Films with (001) faces: electron affinity, mean nearest-neighbour distance, band gap and surface energy

For 7 films with (001) faces, the electron affinity, mean nearest-neighbour distance, band gap and surface energy given below were obtained from HSE06 calculations carried out in VASP.

| crystal | crystal structure | film | electron affinity (eV) | mean nearest-neighbour distance (Å) | band gap (eV) | surface energy (J/m²) |
|---|---|---|---|---|---|---|
| RhSbS(001) | P2_13 | 12.0 Å | 4.445 | 2.40 | 0.81 | 1.08 |
| AgPbAsS3(001) | P2_1/c | 7.2 Å | 3.362 | 2.40 | 2.22 | 0.21 |
| LiInSi2O6(001) | C2/c | 10.1 Å | 3.714 | 1.68 | 3.46 | 1.31 |
| TlCl(001) | rock salt | 19.0 Å | 2.327 | 3.04 | 3.69 | 0.05 |
| SiN2(001) | Pa-3 | 4.4 Å | 2.079 | 1.58 | 4.46 | 2.31 |
| Ta2O5(001) | C2/c | 8.0 Å | 4.974 | 1.84 | 4.52 | 1.58 |
| Ta2ZnO6(001) | P4_2/mnm | 9.2 Å | 4.322 | 1.87 | 4.60 | 1.80 |

No crystal in the table exceeds the mean nearest-neighbour distance of TlCl(001) (3.04 Å), and none falls below that of SiN2(001) (1.58 Å). Surface energy and mean nearest-neighbour distance are negatively correlated in this set: crystals whose surface energy is higher mostly have a smaller mean nearest-neighbour distance. Compared with LiInSi2O6(001), Ta2ZnO6(001) combines a higher surface energy (1.80 J/m² versus 1.31 J/m²) with a larger mean nearest-neighbour distance (1.87 Å versus 1.68 Å), contrary to the tendency stated above.